Calculations with r2SCAN, performed in the unnamed plane-wave code, provide the densities of states near the Fermi level of the 8 crystals of space group Cm tabulated below. All calculations used structures that had previously been relaxed with rVV10. Unlike the other columns, the mean atomic mass is derived from the formula alone and not from the calculations.

```
crystal    mean atomic mass (u)  DOS within 0.2 eV of the Fermi level (states/eV per atom)
Si2GeC                     35.2                                                       0.36
GaB2SbN2                   40.2                                                       0.21
AlInSbN                    69.4                                                       0.24
WSnSe2S2                   87.4                                                       0.23
ReSnSe2S2                  87.8                                                       0.34
TaNbPdSe6                  94.9                                                       0.13
NbWTe4                    131.2                                                       0.49
Bi3As                     175.5                                                       0.23
```

Among the entries, NbWTe4 has the highest density of states near the Fermi level, at 0.49 states/eV per atom, and TaNbPdSe6 has the lowest density of states near the Fermi level, at 0.13 states/eV per atom. Within this set, the density of states near the Fermi level shows no evident dependence on the mean atomic mass.